Calculations with PBE, run in VASP, provide the density and volume per atom of the 9 crystals of two elements below. The formula gives the mean atomic mass directly. It is not an outcome of the calculations.

| crystal | structure | density (g/cm³) | volume per atom (Å³) | mean atomic mass (u) |
|---|---|---|---|---|
| Ba4Er | P-62m | 3.06 | 77.81 | 143.3 |
| CsIn | CsCl type | 4.17 | 49.31 | 123.9 |
| HgSe2 | P6/mmm | 7.77 | 25.53 | 119.5 |
| HfH | CsCl type | 12.03 | 12.39 | 89.7 |
| GaAs | Pa-3 | 5.48 | 21.92 | 72.3 |
| Ta2H5 | I-4m2 | 8.96 | 9.71 | 52.4 |
| Ni3O | Im-3m | 7.06 | 11.30 | 48.0 |
| VS3 | Pm-3n | 4.25 | 14.37 | 36.8 |
| Na3Al | Fm-3m | 1.42 | 28.16 | 24.0 |

The density and the volume per atom mostly run in opposite directions: a higher density usually comes with a smaller volume per atom. Compared with VS3, HgSe2 has a higher density (7.77 g/cm³ against 4.25 g/cm³) and still a volume per atom that is larger (25.53 Å³ against 14.37 Å³). The mean atomic mass explains why HgSe2 is denser than VS3 despite its larger volume per atom. It is 119.5 u for HgSe2 and 36.8 u for VS3. CsIn and VS3 have nearly the same density (4.17 g/cm³ and 4.25 g/cm³) but clearly different volumes per atom (49.31 Å³ and 14.37 Å³).